**Table of volume per atom, band gap and minimum optical phonon frequency: crystals of space group P6_3/mmc that contain indium**

The volume per atom, band gap and minimum optical phonon frequency of 8 crystals of space group P6_3/mmc that contain indium were computed with the unnamed plane-wave code, using r2SCAN, and are shown in the following table.

\begin{tabular}{lrrr}
\hline
crystal & volume per atom (Å³) & band gap (eV) & min. optical phonon at Γ (cm⁻¹) \\
\hline
Zn2AlInO5 & 11.3 & 2.15 & 31.30 \\
Ti2InB & 16.2 & 0.00 & 62.55 \\
Al11InO17 & 10.7 & 4.05 & 39.61 \\
Ti2InGe & 19.4 & 0.00 & 67.91 \\
TaInS2 & 21.0 & 0.00 & 16.44 \\
NaIn2 & 26.4 & 0.00 & 40.66 \\
Sc2In & 23.0 & 0.00 & 72.24 \\
AlInO3 & 10.9 & 3.04 & 96.46 \\
\hline
\end{tabular}

The highest minimum optical phonon frequency in the table belongs to AlInO3, at 96.46 cm⁻¹. The lowest belongs to TaInS2, at 16.44 cm⁻¹. In this table, the band gap and the minimum optical phonon frequency show no clear relation.